## Table of net spin moment per atom and density of states near the Fermi level for crystals that contain cobalt

We now look at 15 crystals that contain cobalt. Their net spin moment per atom and density of states near the Fermi level, as given below, come from r2SCAN calculations carried out in Quantum ESPRESSO 7.5. The crystal structures were not relaxed with the same method. That step had already been done with PBE.

| crystal | structure | net moment per atom (μB) | DOS within 0.2 eV of the Fermi level (states/eV per atom) |
|---|---|---|---|
| FeCo | CsCl type | 2.4 | 0.25 |
| Mn2CoPd | P4/mmm | 2.4 | 0.40 |
| TiAlCoNi | P4mm | 0.3 | 0.42 |
| CoNiPtRu | Pmmm | 1.4 | 0.44 |
| CoAg | WC type | 0.9 | 0.51 |
| MnFe2CoB2 | Cm | 1.5 | 0.51 |
| NbAlCoNi | P4mm | 0.1 | 0.58 |
| MnCoPd | P3m1 | 2.1 | 0.75 |
| CoCuPt | P3m1 | 0.7 | 0.80 |
| Co3Ir | Pmm2 | 1.6 | 0.81 |
| Fe2CoNi | P4/mmm | 2.2 | 0.86 |
| MnCoNi | P3m1 | 2.0 | 0.90 |
| CoNi2Pd | P4/mmm | 0.9 | 0.93 |
| CoNi6Pt | P4/mmm | 0.8 | 1.17 |
| NbCo2Ni | P4/mmm | 1.0 | 1.18 |

For the 4 crystals that contain manganese, the mean net spin moment per atom comes to 2.0 μB. The remaining crystals average 1.1 μB. Knowing the density of states near the Fermi level of a crystal here tells us little about its net spin moment per atom.